**Band gap, effective electron mass and effective hole mass computed for crystals that contain fluorine**

Here are 7 crystals that contain fluorine. For each I give the band gap, effective electron mass and effective hole mass as I calculated them at the PBEsol level with VASP.

| crystal | structure | band gap (eV) | electron mass (mₑ) | hole mass (mₑ) |
|---|---|---|---|---|
| BaGaBO3F2 | P6_3/m | 5.2 | 0.5 | 2.737 |
| MgBrF | P6_3/mmc | 3.9 | 0.4 | 1.558 |
| Ge2OF2 | P4_2/nmc | 2.7 | 1.2 | 0.858 |
| CaF2 | Pnma | 7.7 | 0.5 | 2.152 |
| CaPbF4 | R-3m | 4.5 | 0.6 | 4.535 |
| CsKNiF6 | F-43m | 1.7 | 3.7 | 4.667 |
| SrCaI2F2 | R-3m | 2.9 | 0.8 | 0.618 |

I get the largest effective electron mass for CsKNiF6 (3.7 mₑ) and the smallest effective electron mass for MgBrF (0.4 mₑ). Where the effective electron mass is larger, the band gap is mostly smaller. BaGaBO3F2 and MgBrF don't fit the trend. Although BaGaBO3F2 has the larger effective electron mass (0.5 mₑ versus 0.4 mₑ), its band gap is larger: 5.2 eV against 3.9 eV.